**Table of work function, surface energy and mean nearest-neighbour distance for films that contain indium**

The table below lists the work function, surface energy and mean nearest-neighbour distance of 11 films that contain indium. All values were calculated with PBE in VASP 6.6.1.

```
crystal         crystal structure    film  work function (eV)  surface energy (J/m²)  mean nearest-neighbour distance (Å)
InTl(10-10)                  R-3m   5.0 Å               3.859                    0.3                                 3.29
In2SbAs(11-20)               R-3m   4.1 Å               4.687                    0.3                                 2.72
InPb(11-20)                  R-3m   3.5 Å               3.834                    0.4                                 3.24
InBi(100)                  P4/nmm  19.9 Å               4.063                    0.4                                 3.13
NaIn(001)                   Fd-3m   9.3 Å               2.979                    0.4                                 3.23
MgIn(101)                  P4/mmm  13.1 Å               3.742                    0.4                                 3.17
InAg3(100)                   C2/m  10.1 Å               4.124                    0.5                                 2.92
InAs(010)               rock salt   6.1 Å               4.549                    0.6                                 2.82
YIn3(111)              Cu3Au type  10.7 Å               3.939                    0.7                                 3.22
In2Ni(101)                 I4/mcm   8.4 Å               4.214                    0.7                                 2.64
InS(010)                     Pnnm  10.7 Å               4.249                    0.7                                 2.58
```

In the work function column, the top value is found for In2SbAs(11-20) and the bottom value for NaIn(001), 4.687 eV and 2.979 eV respectively. The work function and the mean nearest-neighbour distance move mostly in opposite directions: a larger work function usually goes with a smaller mean nearest-neighbour distance. Compare InTl(10-10) with NaIn(001): although InTl(10-10) has the larger work function, 3.859 eV as opposed to 2.979 eV, its mean nearest-neighbour distance (3.29 Å) is larger than that of NaIn(001) (3.23 Å). Another case of this kind involves In2SbAs(11-20) and InS(010). Although In2SbAs(11-20) has the larger work function of the two, 4.687 eV compared with 4.249 eV, its mean nearest-neighbour distance of 2.72 Å is larger than the value of 2.58 Å found for InS(010).